11 crystals of the Cu3Au type, lattice parameter a, transverse speed of sound and bulk modulus. All values calculated with PET-OMAD-S in UPET.

```
crystal  a (Å)  transverse speed of sound (km/s)  bulk modulus (GPa)
Mg3Sn    4.433                              2.68                50.9
NaPb3    4.854                              1.20                33.6
LuTl3    4.660                              0.85                45.2
LiCu3    3.574                              2.40               105.5
Au3Rh    3.999                              1.30               188.0
NiCu3    3.533                              2.47               165.4
BaBi3    5.060                              1.45                45.2
TaCo3    3.588                              3.38               249.8
PdRh3    3.801                              3.24               267.5
Cu3As    3.696                              1.98               125.0
SrPb3    4.944                              1.28                37.1
```

Of the crystals listed, BaBi3 has the largest lattice parameter a and NiCu3 the smallest. The table shows a tendency toward a smaller lattice parameter a in crystals with a higher bulk modulus.

Au3Rh and LiCu3 depart from this. The bulk modulus of Au3Rh is higher (188.0 GPa against 105.5 GPa), but its lattice parameter a is larger (3.999 Å against 3.574 Å). PdRh3 and NiCu3 form another exception: PdRh3 has the higher bulk modulus (267.5 GPa against 165.4 GPa), yet its lattice parameter a is larger (3.801 Å against 3.533 Å). The 3 crystals that contain copper have a mean lattice parameter a of 3.601 Å, the others one of 4.417 Å.